In a series of GPAW 26.7.0 calculations with r2SCAN, the volume per atom and band gap were determined for 10 crystals that contain cadmium, and the table summarizes the outcome.

| crystal | volume per atom (Å³) | band gap (eV) |
|---|---|---|
| La3CdHg2 (P-3m1) | 29.97 | 0.000 |
| CdCu2 (I4_1/amd) | 14.42 | 0.000 |
| Cd3PbS4 (Pm-3m) | 21.79 | 0.000 |
| CdPb (P4/mmm) | 26.67 | 0.000 |
| LiCdH2 (P4/mmm) | 11.84 | 0.000 |
| ZnCdGe2As4 (I-4) | 23.83 | 0.331 |
| SrCd2Sb2 (P-3m1) | 30.67 | 0.351 |
| MgCd2HgSe4 (Pmm2) | 28.35 | 0.974 |
| CdF2 (P3_121) | 12.86 | 2.922 |
| Li2CdSiS4 (I-4) | 20.95 | 3.708 |

Across this table, the volume per atom and the band gap show no clear relation to each other.